We calculated the density, mean nearest-neighbour distance and formation energy of 12 crystals of four elements with PET-OMAD-S+D3(BJ), running UPET, and the values are set out in the table below. The mean atomic mass was derived from the formula of each crystal rather than from the calculations.

```
crystal	density (g/cm³)	mean nearest-neighbour distance (Å)	formation energy (eV/atom)	mean atomic mass (u)
Al2In5SbAs6 (Imm2)	5.4	2.5651	-0.1503	86
AlGaIn2As4 (R3m)	5.3	2.4914	-0.1932	78
BiSb5Te6Se3 (Cm)	7.1	2.9538	-0.2001	121
AlGa2As2P (P3m1)	4.5	2.3841	-0.3265	58
Mg3ZnCd4Te8 (I-4m2)	5.2	2.7098	-0.4493	101
YGa2InN4 (R3m)	7.4	2.2105	-0.5418	50
ZnCd3Se2S2 (Pm)	5.4	2.4427	-0.5852	78
Zn3CdSe3S (R3m)	5.4	2.3810	-0.6180	72
Sc2AlB3N6 (P-6)	2.8	1.5847	-0.9485	19
YAlGa2N4 (Pm)	5.2	1.9304	-1.0468	39
K2LuAgI6 (Fm-3m)	4.9	3.1194	-1.2991	112
Cs2AgSbCl6 (Fm-3m)	4.1	2.8197	-1.4195	71
```

Where the mean nearest-neighbour distance was larger, the mean atomic mass was mostly higher too. This did not hold for Cs2AgSbCl6 and AlGaIn2As4. The mean nearest-neighbour distance of Cs2AgSbCl6 was larger (2.8197 Å against 2.4914 Å), while its mean atomic mass was lower (71 u against 78 u). Among the crystals of the table, K2LuAgI6 had the largest mean nearest-neighbour distance, at 3.1194 Å, and Sc2AlB3N6 the smallest, at 1.5847 Å.